**Computed band gap, effective electron mass and effective hole mass for crystals that contain tin**

The table below lists the band gap, effective electron mass and effective hole mass of 6 crystals that contain tin, calculated with PBEsol in FLEUR. The geometries had been optimized with rev-vdW-DF2 prior to the calculations reported here.

| crystal | structure | band gap (eV) | electron mass (mₑ) | hole mass (mₑ) |
|---|---|---|---|---|
| Sn2PF | Pmn2_1 | 0.44 | 0.208 | 0.47 |
| Ge2Sn2TeSe3 | Pm | 0.38 | 0.337 | 0.26 |
| Ge2Sn2TeS3 | Pm | 0.34 | 0.354 | 0.99 |
| Ge2Sn2TeSe2S | Pm | 0.41 | 0.359 | 0.27 |
| HfSnSeS3 | P3m1 | 0.41 | 0.419 | 0.30 |
| Ge2Sn2TeSeS2 | Pm | 0.39 | 0.482 | 0.39 |

Knowing the band gap of a crystal in this table gives no clear indication of its effective electron mass. The band gap ranges from 0.34 eV for Ge2Sn2TeS3 to 0.44 eV for Sn2PF.